## Crystals that contain tellurium: mean nearest-neighbour distance and density

Calculated mean nearest-neighbour distance and density are given for 13 crystals that contain tellurium, using optB88-vdW as implemented in CP2K.

| crystal | mean nearest-neighbour distance (Å) | density (g/cm³) |
|---|---|---|
| ZnHgPb6Te8 (P2/m) | 2.9963 | 7.347 |
| Nb2Pd3Te8 (Pbam) | 2.7036 | 6.806 |
| Mo4TeSe7 (Cm) | 2.5892 | 6.410 |
| GeBi2Sb2Te7 (P3m1) | 3.1021 | 6.527 |
| WMo2TeO12 (Cm) | 1.8268 | 4.995 |
| Na6GeTe (P-6m2) | 2.9752 | 2.397 |
| Mo2TeSe (P3m1) | 2.6380 | 7.988 |
| PbTe (rock salt) | 3.3276 | 7.545 |
| Sc2GeTe2Se2 (Imm2) | 2.7230 | 5.038 |
| ZrHfTe2Se2 (P2/m) | 2.7664 | 6.494 |
| ZrTeSe (P6_3mc) | 2.8047 | 5.652 |
| ZrTeSe (P3m1) | 2.7791 | 5.696 |
| Hf4TeSe2S5 (Cm) | 2.5943 | 6.619 |

No clear relation between mean nearest-neighbour distance and density is apparent in this table. We find the lowest density for Na6GeTe, 2.397 g/cm³, and the highest for Mo2TeSe, 7.988 g/cm³.